Using VASP 6.6.1 with PBE, we computed band gap and volume per atom for 11 crystals of space group P3m1. The values follow. Unlike the other columns, the mean atomic mass follows from the formula alone.

```
crystal,mean atomic mass (u),band gap (eV),volume per atom (Å³)
Cd4Se3,98.1,0.41,30.0
GaB2As3,52.7,1.22,17.0
Zn3SeS2,56.5,1.43,21.3
ZnSi2N,33.9,0.00,13.3
Zn2CdS3,56.6,1.41,22.1
MgZnO2,30.4,1.69,12.3
Zn3CdTe4,102.4,0.77,31.2
BiP,120.0,0.00,25.6
ZnGaSiH,41.0,0.00,16.7
ZrH5,16.0,0.00,9.2
Al5BP6,27.6,1.03,19.4
```

Although GaB2As3 and ZnGaSiH nearly match in volume per atom (17.0 Å³ against 16.7 Å³), their band gaps are clearly apart, 1.22 eV against 0.00 eV. Here the volume per atom and the band gap are not clearly related.